Ionisation energy and band gap of films with (110) faces

Calculations with HSE03 in VASP give the ionisation energy and band gap of the 11 films with (110) faces shown in the table. Before the calculations, each structure was relaxed using PBE.

```
crystal        crystal structure                     film  ionisation energy (eV)  band gap (eV)
Mg4SnPb(110)                   –  10 Å, Sn at the surface                   3.701           0.25
Li3As(110)                 Fm-3m                   10.8 Å                   4.300           1.44
GePbSe2(110)              P4/mmm                    9.0 Å                   4.734           0.86
GaSb(110)            zinc blende                   17.6 Å                   4.743           0.85
InSb(110)            zinc blende                    4.7 Å                   5.106           1.50
Ga2SbP(110)               Pmn2_1                   10.7 Å                   5.134           1.35
TiS2(110)                 Pca2_1                   12.7 Å                   5.851           1.24
RbKIBr(110)               P4/mmm                    7.1 Å                   6.421           4.83
CsRbClF(110)                P4mm                   12.6 Å                   6.690           5.64
BN(110)              zinc blende                    6.4 Å                   7.329           3.36
Mg2As2O7(110)               C2/m                   15.5 Å                   8.738           4.82
```

Crystals with a higher ionisation energy tend to have a larger band gap as well. Compare GaSb(110) and Li3As(110): the ionisation energy is 4.743 eV for GaSb(110) and 4.300 eV for Li3As(110), so GaSb(110) has the higher ionisation energy. Its band gap, however, is smaller: 0.85 eV against 1.44 eV.